The table gives mean nearest-neighbour distance and density of 20 crystals that contain carbon. These are calculated values, obtained with rSCAN in GPAW. Mean atomic mass comes from the chemical formula, not from the calculations.

| crystal | structure | mean nearest-neighbour distance (Å) | mean atomic mass (u) | density (g/cm³) |
|---|---|---|---|---|
| Hf2TaC3 | I4/mmm | 2.2548 | 95.66 | 13.3 |
| Ta3Nb3C2N4 | P-3m1 | 2.1845 | 75.13 | 11.5 |
| HfC2 | P6/mmm | 2.0601 | 67.50 | 11.7 |
| SnC | rock salt | 2.3688 | 65.36 | 8.2 |
| SiPbC2 | P3m1 | 2.0005 | 64.83 | 7.7 |
| TaVC2 | R-3m | 2.1444 | 63.98 | 10.5 |
| TiTaC2 | R-3m | 2.1935 | 63.21 | 9.9 |
| HfSiC2 | P-4m2 | 1.9966 | 57.65 | 7.3 |
| NaTi2SbC | P4/mmm | 2.3220 | 50.50 | 5.1 |
| V2GeC | R3m | 2.1724 | 46.63 | 6.6 |
| GeC | zinc blende | 1.9789 | 42.32 | 5.9 |
| K2PdC2 | P-3m1 | 2.0953 | 41.73 | 2.9 |
| Na2PdC2 | P-3m1 | 1.9473 | 35.28 | 3.3 |
| Si2GeC | P-4m2 | 2.0758 | 35.20 | 3.9 |
| NaTi2PC | P4mm | 2.2448 | 32.34 | 2.8 |
| TiC | zinc blende | 2.0400 | 29.94 | 3.8 |
| Si5C | P3m1 | 2.1293 | 25.41 | 2.5 |
| YC6 | Pm-3m | 1.5298 | 23.00 | 4.1 |
| SiC | wurtzite | 1.8837 | 20.05 | 3.2 |
| Si3C5 | P-43m | 1.7417 | 18.04 | 3.3 |

- Hf2TaC3 has the highest density in the table, at 13.3 g/cm³. Si5C has the lowest, at 2.5 g/cm³.
- Crystals with a higher mean atomic mass mostly have a higher density as well.
- K2PdC2 and YC6 do not fit. With 41.73 u against 23.00 u, K2PdC2 has the higher mean atomic mass. Its density, 2.9 g/cm³, is nonetheless lower than that of YC6, 4.1 g/cm³.
- Density is mean atomic mass divided by volume per atom. K2PdC2 has the heavier atoms, but its volume per atom is 23.54 Å³, against 9.31 Å³ for YC6. That makes K2PdC2 the less dense one.
- Grouped by whether they contain tantalum: mean density is 11.3 g/cm³ for the 4 that do and 5.1 g/cm³ for those that do not.